Computed maximum atomic spin moment and volume per atom across crystals that contain oxygen

Runs with r2SCAN in the unnamed code give the maximum atomic spin moment and volume per atom of 7 crystals that contain oxygen shown below.

```
crystal    structure  max. spin moment of an atom (μB)  volume per atom (Å³)
Gd3YCu2O8       Amm2                              6.91                 12.64
MnCO3           R-3c                              4.26                 10.20
MnCu3O4         Fmmm                              3.32                 11.06
Ba2AlRuO6      Fm-3m                              1.69                 12.31
NiMoO3           R-3                              1.49                 10.17
NbVO4           P2_1                              1.49                 11.04
AlNi2O4       spinel                              1.34                  9.46
```

The volume per atom is largest for Gd3YCu2O8, at 12.64 Å³, and smallest for AlNi2O4, at 9.46 Å³. A larger volume per atom mostly goes with a larger maximum atomic spin moment.

Not every pair follows the rule. The volume per atom of Ba2AlRuO6 is larger than that of MnCO3, 12.31 Å³ against 10.20 Å³, yet its maximum atomic spin moment, 1.69 μB, is smaller than that of MnCO3, 4.26 μB. The maximum atomic spin moment of MnCO3, 4.26 μB, differs clearly from that of NiMoO3, 1.49 μB, although their volumes per atom are close (10.20 Å³ and 10.17 Å³).